Computed maximum atomic spin moment and maximum gap near the Fermi level of point defects in crystals that contain boron

Using Quantum ESPRESSO at the PBEsol level, we obtain the maximum atomic spin moment and maximum gap near the Fermi level of 11 point defects in crystals that contain boron, listed in the table.

```
crystal,crystal structure,defect,max. spin moment of an atom (μB),max. gap near the Fermi level (eV)
LiBO2,I-42d,25% Zn,0.12,5.21
SrAl2B2O7,R32,"Al vacancy, cell of 35 atoms",0.66,4.10
BaInBO3F2,P-62c,"Be-doped, cell of 48 atoms",0.10,3.49
LaB2ClO4,P-1,"N-doped, cell of 32 atoms",0.39,3.41
TaBO4,I4_1/amd,"Cd-doped, cell of 36 atoms",0.13,2.98
BaZrB2O6,R-3,"V-doped, cell of 40 atoms",0.79,1.87
BN,Cmc2_1,"B interstitial, +1% biaxial strain in the (11-20) plane, cell of 33 atoms",0.16,1.61
Al3BN4,P-42m,"Li interstitial, +2.4% biaxial strain in the (001) plane, cell of 33 atoms",0.09,1.50
CrBO3,R-3c,"P-doped, cell of 40 atoms",2.39,0.94
RhBO3,R-3c,"Pt-doped, cell of 40 atoms",0.31,0.92
BC2N,P222_1,"N interstitial, −0.8% biaxial strain in the (010) plane, cell of 65 atoms",0.24,0.91
```

The maximum atomic spin moment is largest for P-doped CrBO3, at 2.39 μB, and smallest for the Li interstitial in Al3BN4, at 0.09 μB. We find no clear connection between the maximum atomic spin moment and the maximum gap near the Fermi level here.